Mean nearest-neighbour distance and minimum direct gap of crystals of two elements

The mean nearest-neighbour distance and minimum direct gap given below for 13 crystals of two elements were obtained from r2SCAN calculations performed with the unnamed plane-wave code. We note that the mean atomic mass follows from the composition and was not computed.

\begin{tabular}{lrrrr}
\hline
crystal & structure & mean nearest-neighbour distance (Å) & minimum direct gap (eV) & mean atomic mass (u) \\
\hline
Mg3As2 & P-3m1 & 2.663 & 1.7 & 44.55 \\
ZrS2 & Pa-3 & 2.592 & 0.8 & 51.78 \\
ZrS2 & Fd-3m & 2.572 & 0.8 & 51.78 \\
InP & R-3m & 2.394 & 0.9 & 72.90 \\
SrS3 & Aea2 & 2.310 & 1.3 & 45.95 \\
CdF2 & P4\_2/mnm & 2.213 & 3.6 & 50.14 \\
Bi2O3 & Fdd2 & 2.147 & 2.8 & 93.19 \\
ZrO2 & Pbca & 2.057 & 4.4 & 41.07 \\
SnO2 & Pbca & 2.045 & 2.0 & 50.24 \\
LiF & rock salt & 1.995 & 10.3 & 12.97 \\
SiO2 & fluorite & 1.961 & 2.7 & 20.03 \\
TiO2 & P6\_422 & 1.808 & 4.0 & 26.62 \\
CaO2 & I4/mmm & 1.806 & 3.7 & 24.03 \\
\hline
\end{tabular}

The values of mean nearest-neighbour distance span the interval between 1.806 Å, for CaO2, and 2.663 Å, for Mg3As2. Crystals with a larger minimum direct gap generally have a smaller mean nearest-neighbour distance, although the trend is not without exceptions. A comparison of CdF2 and SnO2 runs against this tendency. CdF2 has the larger minimum direct gap of the two (3.6 eV against 2.0 eV), while its mean nearest-neighbour distance (2.213 Å) is larger than that of SnO2 (2.045 Å). A comparison of ZrO2 with SiO2 gives a further counter-example. Despite its larger minimum direct gap (4.4 eV, against 2.7 eV for SiO2), ZrO2 shows a mean nearest-neighbour distance of 2.057 Å, which is larger than the value of 1.961 Å obtained for SiO2.